Computed density of states near the Fermi level, net spin moment per atom and degree of spin polarisation near the Fermi level for crystals of four elements

The following table contains calculated density of states near the Fermi level, net spin moment per atom and degree of spin polarisation near the Fermi level for 9 crystals of four elements. The calculations were done with PBE in SIESTA. I took the geometries from a prior relaxation with PBEsol. The column with the mean atomic mass is determined by the formula of each crystal rather than by the calculations.

```
crystal             DOS within 0.2 eV of the Fermi level (states/eV per atom)  net moment per atom (μB)  mean atomic mass (u)  degree of spin polarisation (%)
MnAl2Pt4Ir (R-3m)                                                        0.57                       0.5                   135                              5.3
HfMnSi2Pb2 (C2/m)                                                        0.59                       0.6                   117                             29.8
CrCdTeSe (R3m)                                                           0.49                       1.0                    93                            100.0
Mn3In2Ru3C2 (Pmmm)                                                       0.63                       0.8                    72                             34.1
Mn2CoPdGe2 (P-6m2)                                                       0.73                       1.1                    70                             17.9
Sr2HfRuO6 (I4/m)                                                         0.26                       0.2                    55                             97.0
Sr2NbRuO6 (I4/m)                                                         0.35                       0.1                    47                             62.5
Fe2Co2BC (Pm)                                                            0.82                       0.7                    42                             54.3
ZrTiCr2N4 (Pmm2)                                                         0.26                       0.5                    37                             49.9
```

Crystals with a higher density of states near the Fermi level tend to have a larger net spin moment per atom as well, although the trend is not without exceptions. The tendency does not hold for HfMnSi2Pb2 and CrCdTeSe. The density of states near the Fermi level of HfMnSi2Pb2 is higher (0.59 states/eV per atom, against 0.49 states/eV per atom for CrCdTeSe). Its net spin moment per atom is smaller (0.6 μB, against 1.0 μB). I obtain the largest net spin moment per atom for Mn2CoPdGe2, with 1.1 μB, and the smallest for Sr2NbRuO6, with 0.1 μB.